Table of surface energy and mean nearest-neighbour distance for films with (11-20) faces

The surface energy and mean nearest-neighbour distance of 11 films with (11-20) faces follow. They were calculated with SevenNet, using SevenNet-0.

```
crystal            crystal structure   film  surface energy (J/m²)  mean nearest-neighbour distance (Å)
HfTaC2(11-20)                   R-3m  8.0 Å                   2.95                               2.1811
ZrTiN2(11-20)                  P-6m2  4.6 Å                   2.08                               2.0590
AlGaO3(11-20)                    R-3  7.4 Å                   1.38                               1.8562
Hf2CN4(11-20)                  P-3m1  5.3 Å                   1.23                               1.6939
LaLuO3(11-20)                   P3m1  5.6 Å                   1.09                               2.1736
ZnGeN2(11-20)                    R3m  8.1 Å                   1.05                               1.8660
Al2CuAg(11-20)                   R3m  5.8 Å                   0.96                               2.5526
AgAu(11-20)                  WC type  8.8 Å                   0.85                               2.8384
Ba2AuPtAs2(11-20)              P-6m2  6.7 Å                   0.53                               2.7614
BaPbSeS(11-20)                   R3m  6.8 Å                   0.48                               2.8337
NaBiF4(11-20)                   R-3m  8.2 Å                   0.25                               2.2549
```

In most cases a higher surface energy goes with a smaller mean nearest-neighbour distance. This is a tendency, not a law. Compare HfTaC2(11-20) and Hf2CN4(11-20). The surface energy of HfTaC2(11-20) is higher: 2.95 J/m² against 1.23 J/m². But its mean nearest-neighbour distance is larger: 2.1811 Å against 1.6939 Å.